Calculations with PBEsol+DMFT in w2dynamics 1.1.5 on the bands of Quantum ESPRESSO 7.5 give the Sommerfeld coefficient and quasiparticle mass enhancement shown here. The set holds 11 crystals of space group P4/mmm. The geometry was not relaxed here. That step used r2SCAN beforehand. The DMFT results are for the paramagnetic state at 600 K.

\begin{tabular}{lrr}
\hline
crystal & Sommerfeld coefficient γ (mJ/(K²·mol of atoms)) & mass enhancement \\
\hline
MnGa2 & 10.6 & 3.43 \\
CoPt & 22.6 & 3.29 \\
HfVCo2 & 11.6 & 2.28 \\
Sr2Ti2O5 & 1.3 & 1.31 \\
VIr & 3.3 & 1.27 \\
RuPb2 & 4.1 & 1.20 \\
NbAl5Ni4 & 1.0 & 1.15 \\
Pt3Ru & 3.4 & 1.11 \\
NiPtSi4 & 0.8 & 1.03 \\
Pd4SiGe & 0.8 & 1.02 \\
Ca2TaFeO6 & 0.3 & 1.02 \\
\hline
\end{tabular}

Sommerfeld coefficient spans from 0.3 mJ/(K²·mol of atoms) for Ca2TaFeO6 to 22.6 mJ/(K²·mol of atoms) for CoPt. So CoPt has the largest Sommerfeld coefficient and Ca2TaFeO6 the smallest Sommerfeld coefficient. Crystals with a larger quasiparticle mass enhancement mostly have a larger Sommerfeld coefficient as well. The trend is not strict. Not every crystal fits. Sr2Ti2O5 has a larger quasiparticle mass enhancement than RuPb2 (1.31 against 1.20), but a smaller Sommerfeld coefficient (1.3 mJ/(K²·mol of atoms) against 4.1 mJ/(K²·mol of atoms)).